# Films with (010) faces: surface energy and maximum atomic spin moment

For this report, the surface energy and maximum atomic spin moment of 7 films with (010) faces were calculated with PBEsol using Quantum ESPRESSO, and the results are collected in the following table.

| crystal | crystal structure | film | surface energy (J/m²) | max. spin moment of an atom (μB) |
|---|---|---|---|---|
| MgFeF4(010) | Cmmm | 13.7 Å | 0.6 | 3.4 |
| NbFeO4(010) | Cmmm | 13.4 Å | 0.3 | 3.7 |
| La2FeS2O2(010) | C2/m | 7.8 Å | 0.9 | 3.1 |
| MnW(010) | Cmmm | 12.8 Å | 3.2 | 1.8 |
| HfVO4(010) | Cmmm | 13.2 Å | 0.6 | 0.9 |
| Fe3Co2(010) | Fmmm | 5.9 Å | 2.7 | 2.7 |
| MnCd2S3(010) | Imm2 | 12.1 Å | 0.4 | 4.0 |

Crystals with a larger maximum atomic spin moment tend to have a lower surface energy, although this is a general tendency and not a strict rule. Not all crystals fit this pattern, as the case of Fe3Co2(010) and HfVO4(010) shows: the maximum atomic spin moment of Fe3Co2(010) is larger (2.7 μB against 0.9 μB), while its surface energy is higher (2.7 J/m² against 0.6 J/m²). Among the 4 crystals that contain iron, the maximum atomic spin moment averages 3.2 μB, whereas the other crystals average 2.2 μB. At 4.0 μB, the maximum atomic spin moment of MnCd2S3(010) is the largest in the table, whereas HfVO4(010) has the smallest maximum atomic spin moment, with 0.9 μB.